## Calculated band gap and mean nearest-neighbour distance of crystals that contain yttrium

The table brings together 16 crystals that contain yttrium and their band gap and mean nearest-neighbour distance, every figure the result of a calculation with PBEsol, run in Quantum ESPRESSO.

\begin{tabular}{lrrr}
\hline
crystal & structure & band gap (eV) & mean nearest-neighbour distance (Å) \\
\hline
LaYSn6 & Fm-3m & 0.0 & 3.31 \\
YInAg2 & Heusler & 0.0 & 2.98 \\
YPb3S4 & Pm-3m & 0.0 & 2.91 \\
YAl2Ni & P4/mmm & 0.0 & 2.82 \\
YFe2 & P6\_3/mmc & 0.0 & 2.65 \\
YNi2Ge2 & I4/mmm & 0.0 & 2.48 \\
YFeS3 & cubic perovskite & 0.0 & 2.41 \\
Y3TiN4 & Pm-3m & 0.0 & 2.35 \\
YNbN2 & P3m1 & 0.0 & 2.25 \\
YRh3C & Pm-3m & 0.0 & 2.23 \\
YSc5InN7 & Cm & 0.4 & 2.23 \\
Y5AlN6 & P-6m2 & 0.8 & 2.21 \\
YSc2GaN4 & Pmm2 & 0.6 & 2.19 \\
YTaGe2O6 & Fm-3m & 1.3 & 2.17 \\
YGa3In2N6 & P31m & 1.0 & 2.00 \\
YNi2B2C & I4/mmm & 0.0 & 1.85 \\
\hline
\end{tabular}

Where the mean nearest-neighbour distance is larger, the band gap is usually smaller. The comparison of YSc5InN7 with YNi2B2C goes against the trend. With 2.23 Å to 1.85 Å, YSc5InN7 has the larger mean nearest-neighbour distance, but with 0.4 eV to 0.0 eV, its band gap is the larger of the two. YSc2GaN4 and YTaGe2O6 have almost the same mean nearest-neighbour distance, 2.19 Å and 2.17 Å, yet their band gap differs clearly: 0.6 eV against 1.3 eV. With PBEsol, calculated band gaps tend to come out smaller than those found by measurement.